Point defects in crystals that contain zirconium: change in volume per atom and maximum gap near the Fermi level

The table lists change in volume per atom and maximum gap near the Fermi level for 10 point defects in crystals that contain zirconium, calculated with LDA in VASP.

```
crystal     crystal structure                      defect  change in volume (%)  max. gap near the Fermi level (eV)
ZrHfTi2O8                  Pm                     12.5% N                   1.7                                 2.0
ZrTi3O8                    Pm                     6.25% F                   0.8                                 3.2
ZrSnS4                   Imma  Se-doped, cell of 24 atoms                   0.6                                 0.2
ZrHfO4                  P-4m2                     3.12% N                   0.4                                 3.1
ZrSO                    P2_13                     12.5% N                   0.1                                 2.2
Ba2ZrSnO6              P4/mmm                    12.5% In                  −0.2                                 1.8
ZrO2                   P2_1/c  Ti-doped, cell of 24 atoms                  −2.0                                 3.0
Ba3ZrHf2O9             P4/mmm   V-doped, cell of 30 atoms                  −2.7                                 1.5
ZrSnO4                   Cmmm  Al-doped, cell of 24 atoms                  −2.8                                 2.4
BaZrO3       cubic perovskite  Ni-doped, cell of 35 atoms                  −3.9                                 1.9
```

The largest change in volume per atom is found for ZrHfTi2O8 with 12.5% N and the smallest change in volume per atom for Ni-doped BaZrO3, at 1.7 % and −3.9 %. Across these crystals, the maximum gap near the Fermi level gives no clear indication of the change in volume per atom. The 3 crystals that contain barium have a mean change in volume per atom of −2.3 %, the others one of −0.2 %.